# Band gaps in crystals of space group P-42_1m that contain oxygen

Calculations with PBE in CP2K 2026.2 give the band gaps of the 7 crystals of space group P-42_1m that contain oxygen shown in the table. Structural relaxation preceded the calculations and was done with PBEsol. The column for mean atomic mass reflects the formula alone, not the calculations.

| crystal | band gap (eV) | mean atomic mass (u) |
|---|---|---|
| AlPO4 | 3.73 | 20 |
| VAlO4 | 0.76 | 24 |
| SiGeO4 | 2.84 | 27 |
| AlAsO4 | 1.60 | 28 |
| AlSbO4 | 2.28 | 35 |
| Ba2CoSi2O7 | 0.99 | 42 |
| HfTiO4 | 2.29 | 48 |

Here mean atomic mass gives no clear indication of band gap. VAlO4 has the smallest band gap (0.76 eV), and AlPO4 the largest (3.73 eV). In the series AlPO4 3.73 eV, AlAsO4 1.60 eV, AlSbO4 2.28 eV, where one element moves down a group of the periodic table, the band gap does not change in one direction throughout.